Table of longitudinal speed of sound, formation energy and Debye temperature: crystals of space group Amm2

We ran MACE-MPA-0 calculations in MACE for 16 crystals of space group Amm2, and the table shows the resulting longitudinal speed of sound, formation energy and Debye temperature.

| crystal | longitudinal speed of sound (km/s) | formation energy (eV/atom) | elastic Debye temperature (K) |
|---|---|---|---|
| ZnCd3SeS3 | 4.0 | -0.671 | 214.91 |
| Hf2InTlO6 | 3.5 | -2.505 | 229.10 |
| Mg2Cd2SeS3 | 4.4 | -1.002 | 233.77 |
| Al2In2SbAs3 | 4.4 | -0.277 | 250.53 |
| Mg4TeS3 | 5.1 | -1.235 | 267.12 |
| Al3GaSb2As2 | 4.7 | -0.279 | 287.08 |
| MgZnCd2O4 | 5.0 | -1.632 | 293.14 |
| Ga3InAsN3 | 4.8 | -0.164 | 334.03 |
| Ni2Pd3PtSi3 | 5.1 | -0.651 | 347.43 |
| Ti2Co5Ir | 5.4 | -0.310 | 390.65 |
| ScMnCo | 5.7 | -0.277 | 396.91 |
| CoRh | 5.7 | 0.061 | 429.64 |
| ZrHfCo4Si3Ge | 6.2 | -0.702 | 468.08 |
| BaSrZr2O6 | 6.5 | -3.367 | 497.09 |
| TaNbN2 | 7.1 | -1.092 | 585.99 |
| ScNb2VB4 | 8.5 | -0.679 | 725.87 |

The longitudinal speed of sound spans from 3.5 km/s for Hf2InTlO6 up to 8.5 km/s for ScNb2VB4. Looking at Debye temperature and longitudinal speed of sound side by side, most crystals with a higher Debye temperature also show a higher longitudinal speed of sound. One exception is Ga3InAsN3. Its Debye temperature is higher than that of Mg4TeS3 (334.03 K against 267.12 K), yet its longitudinal speed of sound is lower (4.8 km/s against 5.1 km/s). Grouping the rows helps here: the crystals that contain indium, 3 in all, have a mean longitudinal speed of sound of 4.2 km/s, and the others have a mean of 5.6 km/s. These calculations cover properties, not whether a crystal can be made, and some of the crystals listed are purely hypothetical.